This table holds the density of states near the Fermi level and Fermi velocity that I calculated for 15 crystals that contain iridium. The calculations were done with LDA in Elk. Before these calculations, I had relaxed the crystal structures with PBEsol. The mean atomic mass is not a result of the calculations. It follows directly from the formula.

```
crystal,structure,DOS within 0.2 eV of the Fermi level (states/eV per atom),mean atomic mass (u),mean Fermi velocity (×10⁵ m/s)
TiAl2Ir,I-4m2,0.47,73.51,4.340
Al2Ir,P4/mmm,0.32,82.06,8.561
LiGa2Ir,Heusler,0.40,84.65,8.015
Cu3Ir,I4/mmm,0.80,95.71,2.363
Ga2CuIr,Heusler,0.41,98.80,7.704
Ga2IrRu,Heusler,0.33,108.18,7.182
MgAlIr2,Heusler,0.28,108.93,9.346
CuIr,P4/mmm,1.49,127.88,3.452
NbIr,P4/mmm,0.81,142.56,6.267
IrRu,P4/mmm,0.90,146.64,6.973
IrRu,WC type,0.91,146.64,5.320
AlIr2W,P4/mmm,0.25,148.82,7.777
TiIr2W,P4/mmm,0.84,154.04,4.182
PdIr3,Cu3Au type,1.57,170.77,3.722
HfIr3,Cu3Au type,0.70,188.79,5.093
```

Of all the crystals, MgAlIr2 has the highest Fermi velocity, at 9.346 ×10⁵ m/s, and Cu3Ir has the lowest, at 2.363 ×10⁵ m/s. On the whole, a higher Fermi velocity goes with a lower density of states near the Fermi level in this table. IrRu (P4/mmm) and TiAl2Ir are an exception. IrRu (P4/mmm) has the higher Fermi velocity (6.973 ×10⁵ m/s against 4.340 ×10⁵ m/s). Yet its density of states near the Fermi level is higher, at 0.90 states/eV per atom against 0.47 states/eV per atom. The mean Fermi velocity is 7.506 ×10⁵ m/s for the 4 crystals that contain aluminium and 5.479 ×10⁵ m/s for those that do not.